**Surface energy and mean nearest-neighbour distance of films that contain sulfur**

For 10 films that contain sulfur I calculated the surface energy and mean nearest-neighbour distance with Stillinger-Weber in LAMMPS. The results are in the table that follows.

| crystal | crystal structure | film | surface energy (J/m²) | mean nearest-neighbour distance (Å) |
|---|---|---|---|---|
| Zn4CdS5(11-20) | R3m | 7.7 Å | 1.1 | 2.3533 |
| ZnS(10-10) | P6_3mc | 16.7 Å | 1.0 | 2.3397 |
| Zn3Te2S(010) | Cm | 18.9 Å | 0.8 | 2.4745 |
| HgS(110) | zinc blende | 22.9 Å | 0.7 | 2.5358 |
| Zn2CdS3(100) | Cmc2_1 | 5.9 Å | 1.1 | 2.3740 |
| Cd3SeS2(110) | Cmc2_1 | 6.3 Å | 0.9 | 2.5440 |
| Cd3Se2S(010) | Imm2 | 6.4 Å | 0.8 | 2.5621 |
| ZnCd2SeS2(100) | I-4m2 | 8.1 Å | 0.9 | 2.4545 |
| Zn2SeS(11-20) | P3m1 | 7.9 Å | 1.0 | 2.3788 |
| Zn3SeS2(010) | Imm2 | 17.3 Å | 1.1 | 2.3738 |

- In general, a higher surface energy goes with a smaller mean nearest-neighbour distance in this set, with some exceptions.
- I find that Zn2CdS3(100) and ZnS(10-10) break the tendency. Zn2CdS3(100) has the higher surface energy (1.1 J/m² to 1.0 J/m²), while its mean nearest-neighbour distance, 2.3740 Å, is larger than that of ZnS(10-10), 2.3397 Å.
- The same happens with Cd3SeS2(110) and Zn3Te2S(010). Although Cd3SeS2(110) has the higher surface energy (0.9 J/m² versus 0.8 J/m²), its mean nearest-neighbour distance is larger: 2.5440 Å against 2.4745 Å for Zn3Te2S(010).
- Cd3Se2S(010) has the largest mean nearest-neighbour distance in the table, at 2.5621 Å, and ZnS(10-10) the smallest mean nearest-neighbour distance, at 2.3397 Å.